**Distance to the site's neighbours and change in volume per atom of point defects in crystals that contain magnesium**

Calculations with PET-OMat-S in UPET give the distance to the site's neighbours and change in volume per atom of the 11 point defects in crystals that contain magnesium listed in the table below.

| crystal | crystal structure | defect | mean distance to neighbours (Å) | change in volume (%) |
|---|---|---|---|---|
| Y4MgZnS8 | F-43m | 6.25% P | 2.3333 | 0.5 |
| MgAlInO4 | R3m | Sc-doped, cell of 28 atoms | 2.0133 | 2.7 |
| MgSe | rock salt | As-doped, cell of 54 atoms | 2.6526 | 0.5 |
| MgSc2Se4 | I4_1/amd | P-doped, cell of 28 atoms | 2.5549 | -0.5 |
| Mg6GaSb | Pmm2 | Sn-doped, cell of 32 atoms | 3.1635 | 0.1 |
| MgZnCdO3 | P3m1 | Ga-doped, cell of 24 atoms | 2.0825 | 0.9 |
| Mg2SeS | P-4m2 | As-doped, cell of 32 atoms | 2.5505 | 0.7 |
| Mg2WB6 | P6/mmm | Zn-doped, cell of 36 atoms | 2.5214 | 0.0 |
| KMgF3 | cubic perovskite | Zn-doped, cell of 40 atoms | 2.0601 | 0.8 |
| Mg2AsN3 | Cmc2_1 | S-doped, cell of 48 atoms | 2.2119 | 2.4 |
| Mg4TeS3 | P3m1 | 8.33% Cl | 2.6986 | 0.7 |

On the whole, the distance to the site's neighbours is smaller where the change in volume per atom is larger. This is a tendency, not a strict law. Compare Mg4TeS3 with 8.33% Cl with Zn-doped Mg2WB6. The change in volume per atom is 0.7 % for Mg4TeS3 with 8.33% Cl and 0.0 % for Zn-doped Mg2WB6, so that of Mg4TeS3 with 8.33% Cl is larger. Even so, the distance to the site's neighbours of Mg4TeS3 with 8.33% Cl, 2.6986 Å, is larger than that of Zn-doped Mg2WB6, 2.5214 Å. The same kind of exception appears when Sn-doped Mg6GaSb is set beside P-doped MgSc2Se4. Here Sn-doped Mg6GaSb has the larger change in volume per atom (0.1 %, compared with -0.5 %), and yet its distance to the site's neighbours is larger (3.1635 Å, compared with 2.5549 Å). The largest change in volume per atom in the table belongs to Sc-doped MgAlInO4 (2.7 %), the smallest to P-doped MgSc2Se4 (-0.5 %).